**Results of a calculation of work function and surface energy for films with (001) faces**

We calculated the work function and surface energy of 16 films with (001) faces with PBE as implemented in CP2K 2026.2, and the table that follows reports the values obtained.

| crystal | crystal structure | film | work function (eV) | surface energy (J/m²) |
|---|---|---|---|---|
| NiS(001) | rock salt | 14.0 Å | 5.30 | 0.3 |
| PdTe2(001) | Pa-3 | 13.3 Å | 4.63 | 0.3 |
| AlIn6(001) | C2/m | 9.4 Å | 3.89 | 0.4 |
| LaSb(001) | rock salt | 16.1 Å | 4.00 | 0.5 |
| Ga4Ni3(001) | C2/m | 13.9 Å | 4.40 | 1.1 |
| Zr(001) | fcc | 11.3 Å | 3.87 | 1.4 |
| Pd3Pt2(001) | Immm | 20.9 Å | 4.87 | 1.7 |
| Ti2O3(001) | Pnma | 8.2 Å | 3.75 | 1.7 |
| YIn2N3(001) | Immm | 14.9 Å | 4.83 | 1.9 |
| Ti2N(001) | I4_1/amd | 8.8 Å | 3.46 | 1.9 |
| HfNi(001) | Cmcm | 6.1 Å | 3.95 | 2.1 |
| NbPdSi(001) | Pnma | 7.5 Å | 4.32 | 2.2 |
| RhRu(001) | C2/m | 13.8 Å | 4.37 | 2.6 |
| ReMo2(001) | Fmmm | 6.6 Å | 4.28 | 3.0 |
| ReW2(001) | Fmmm | 13.3 Å | 5.04 | 3.4 |
| Ta2VC3(001) | Immm | 9.2 Å | 4.00 | 3.5 |

Comparing the surface energy with the work function, we find no consistent pattern in these data. The calculated work function reaches its largest value for NiS(001), namely 5.30 eV, and its smallest for Ti2N(001), namely 3.46 eV.